## Lattice parameter a and effective electron mass of crystals of space group P31m that contain nitrogen

The table lists 8 crystals of space group P31m that contain nitrogen. For each crystal it gives the lattice parameter a and effective electron mass. All values were calculated with PBEsol in Quantum ESPRESSO.

| crystal | a (Å) | electron mass (mₑ) |
|---|---|---|
| InB5N6 | 4.72 | 0.95 |
| Al2GaB3N6 | 4.95 | 0.71 |
| Sc6Al3Ga2BN12 | 5.65 | 0.34 |
| Y3Al2InN6 | 6.14 | 0.23 |
| Sc2AlGa3N6 | 5.71 | 0.23 |
| Y2Ga3InN6 | 5.95 | 0.16 |
| ScAl2In3N6 | 5.86 | 0.19 |
| Al3Ga2BN6 | 5.28 | 0.30 |

Crystals with a larger lattice parameter a mostly have a smaller effective electron mass. This is a tendency, not a strict rule. An exception: Y3Al2InN6 has a lattice parameter a of 6.14 Å, above the 5.86 Å of ScAl2In3N6. Its effective electron mass, 0.23 mₑ, is larger than the 0.19 mₑ of ScAl2In3N6. InB5N6 has the largest effective electron mass in the table, at 0.95 mₑ. Y2Ga3InN6 has the smallest, at 0.16 mₑ. 4 crystals contain boron. Their mean effective electron mass is 0.57 mₑ. The mean for the others is 0.20 mₑ.